The table below lists the elastic constant C11, shear modulus and density of 9 crystals of space group R-3 that contain oxygen. All values were calculated with PBE in VASP 6.6.1.

| crystal | C11 (GPa) | shear modulus (GPa) | density (g/cm³) |
|---|---|---|---|
| CaSnBi2O6 | 143.41 | 43.7 | 7.151 |
| LiNbO3 | 206.64 | 34.0 | 4.291 |
| Zr8O13 | 224.20 | 60.2 | 5.055 |
| CaSc2SnO6 | 244.95 | 67.2 | 4.225 |
| GaIn3O6 | 257.91 | 60.1 | 6.531 |
| Lu2O3 | 282.72 | 74.7 | 9.173 |
| MgHfO3 | 289.92 | 75.3 | 7.127 |
| ZnGeO3 | 324.13 | 47.0 | 5.970 |
| SiSn3O8 | 384.66 | 107.7 | 6.789 |

The shear modulus mostly follows the elastic constant C11. Crystals whose elastic constant C11 is higher generally show a higher shear modulus. Compare ZnGeO3 with CaSc2SnO6. The elastic constant C11 is 324.13 GPa for ZnGeO3 and 244.95 GPa for CaSc2SnO6, so ZnGeO3 has the higher elastic constant C11. Even so, its shear modulus is lower: 47.0 GPa against 67.2 GPa.